# Computed density, volume per atom and shear modulus of crystals of four elements

We calculated the density, volume per atom and shear modulus of 13 crystals of four elements with MACE-MPA-0 in MACE 0.3.16. The table reports the results.

| crystal | structure | density (g/cm³) | volume per atom (Å³) | shear modulus (GPa) |
|---|---|---|---|---|
| Mg3TeSeS | Imm2 | 3.1 | 28.1 | 17 |
| Al3InSb2P2 | Pm | 4.0 | 26.0 | 28 |
| Si2Ge4Sn3C | Cm | 5.1 | 23.3 | 27 |
| NiCu2Ag3Sn2 | Pmm2 | 9.2 | 16.8 | 24 |
| La2SnPbO6 | R-3 | 7.0 | 16.7 | 38 |
| PbBiSbO6 | P312 | 7.3 | 16.1 | 37 |
| ScGa3In2N6 | P31m | 5.8 | 13.6 | 54 |
| Co6NiRuSi16 | Fm-3m | 5.0 | 13.2 | 53 |
| Ca2TiTaO6 | Fm-3m | 5.4 | 12.4 | 76 |
| Ti2WMoC2 | P3m1 | 8.9 | 12.4 | 85 |
| Mg4GeSnO8 | P3m1 | 4.1 | 12.0 | 38 |
| Zr2Ta3C2N3 | I4mm | 11.4 | 11.5 | 111 |
| Mg2Al3GaO8 | C2/m | 4.0 | 9.8 | 108 |

The shear modulus is highest for Zr2Ta3C2N3 (111 GPa). It is lowest for Mg3TeSeS (17 GPa). The shear modulus and the volume per atom broadly run in opposite directions. Compare ScGa3In2N6 with Mg4GeSnO8. The shear modulus is 54 GPa for ScGa3In2N6 and 38 GPa for Mg4GeSnO8. The volume per atom, however, is 13.6 Å³ for ScGa3In2N6 and 12.0 Å³ for Mg4GeSnO8, so it is larger for ScGa3In2N6. Averaged over the 4 crystals that contain tin, the shear modulus is 32 GPa. For the remaining crystals the mean is 63 GPa.